## Table of basal-plane phonon-limited resistivity at 300 K and shear modulus for crystals of space group I4/mmm that contain nitrogen

This entry recorded the basal-plane phonon-limited resistivity at 300 K and shear modulus of 14 crystals of space group I4/mmm that contain nitrogen. All values were calculated at the PBEsol level with the unnamed plane-wave code.

| crystal | basal-plane phonon-limited resistivity at 300 K (μΩ cm) | shear modulus (GPa) |
|---|---|---|
| Ti4CN2 | 31.7 | 136.6 |
| Nb4CN2 | 32.4 | 159.3 |
| Zr3HfN4 | 11.2 | 162.3 |
| ZrHf3N4 | 11.1 | 163.5 |
| Zr2HfN3 | 11.7 | 164.1 |
| Zr3CN2 | 11.6 | 174.6 |
| ZrTi2N3 | 21.8 | 175.1 |
| Hf4CN3 | 10.5 | 183.9 |
| HfTi2CN2 | 31.7 | 195.7 |
| Hf3C2N | 12.2 | 202.6 |
| Ti2VCN2 | 18.6 | 203.2 |
| Ti2NbCN2 | 14.6 | 205.4 |
| Ti3C2N | 14.4 | 207.6 |
| Ti4CN3 | 12.2 | 207.8 |

The highest shear modulus was calculated for Ti4CN3, at 207.8 GPa, and the lowest shear modulus for Ti4CN2, at 136.6 GPa. The shear modulus and the basal-plane phonon-limited resistivity at 300 K showed no evident connection among these crystals. For Zr3CN2 the shear modulus came to 174.6 GPa and for ZrTi2N3 to 175.1 GPa, almost the same, yet the basal-plane phonon-limited resistivity at 300 K was 11.6 μΩ cm for Zr3CN2 and 21.8 μΩ cm for ZrTi2N3.